The table lists the degree of spin polarisation near the Fermi level, lattice parameter a and maximum atomic spin moment of 6 crystals of space group P-3m1, calculated with r2SCAN+rVV10 in VASP.

\begin{tabular}{lrrr}
\hline
crystal & degree of spin polarisation (\%) & a (Å) & max. spin moment of an atom (μB) \\
\hline
CoH2O2 & 100.0 & 3.1203 & 2.7 \\
Ga2Fe2Se5 & 98.4 & 3.7890 & 3.5 \\
Ga2Fe2O5 & 86.5 & 3.1244 & 3.7 \\
VPtSe2S2 & 72.5 & 3.5574 & 1.5 \\
VPtSe4 & 72.1 & 3.6280 & 1.6 \\
Ga2Fe2Te5 & 62.6 & 4.0757 & 3.3 \\
\hline
\end{tabular}

- Among these crystals, CoH2O2 has the highest degree of spin polarisation near the Fermi level (100.0 %) and Ga2Fe2Te5 the lowest degree of spin polarisation near the Fermi level (62.6 %).
- A higher degree of spin polarisation near the Fermi level is, for most entries, accompanied by a smaller lattice parameter a.
- Ga2Fe2Se5 and VPtSe2S2 run counter to this tendency. With 98.4 %, Ga2Fe2Se5 has a higher degree of spin polarisation near the Fermi level than VPtSe2S2 with 72.5 %, but a larger lattice parameter a: 3.7890 Å compared with 3.5574 Å.